Oxygen vacancies compared by outward shift of the neighbours and defect formation energy

The table lists the outward shift of the neighbours and defect formation energy of 9 oxygen vacancies, all calculated with MACE-MPA-0 in MACE.

```
crystal,crystal structure,defect,mean outward shift of neighbours (Å),defect formation energy (eV)
Hf4Si2GeSnO16,P-4m2,"O vacancy (site 2 of 4), cell of 23 atoms",-0.452,3.67
ScAl3O6,Cm,"O vacancy (next to 1 Al and 2 Sc), cell of 29 atoms",-0.121,7.22
Mg2ZnO3,Cc,"O vacancy (site 2 of 3), cell of 35 atoms",-0.095,5.92
Ba2ZrNbO6,Fm-3m,"O vacancy, cell of 29 atoms",-0.067,6.21
Nb2CO,Imm2,"O vacancy, cell of 35 atoms",-0.036,4.67
CaMgZnO3,P3m1,"O vacancy (next to 3 Mg and 1 Zn), cell of 23 atoms",-0.029,5.54
Al2O3,R-3,"O vacancy, cell of 39 atoms",0.005,7.68
Ti3NbO8,Pmm2,"O vacancy (site 6 of 6), cell of 23 atoms",0.006,5.81
HfTiO4,P2_12_12,"O vacancy (next to 1 Hf and 2 Ti), cell of 23 atoms",0.166,5.45
```

We find the largest outward shift of the neighbours for the O vacancy in HfTiO4, at 0.166 Å, and the smallest outward shift of the neighbours for the O vacancy in Hf4Si2GeSnO16, at -0.452 Å. Across the table, the defect formation energy and the outward shift of the neighbours vary without a clear pattern between them. The defects are neutral, and their energies refer to atoms exchanged with the pure elements.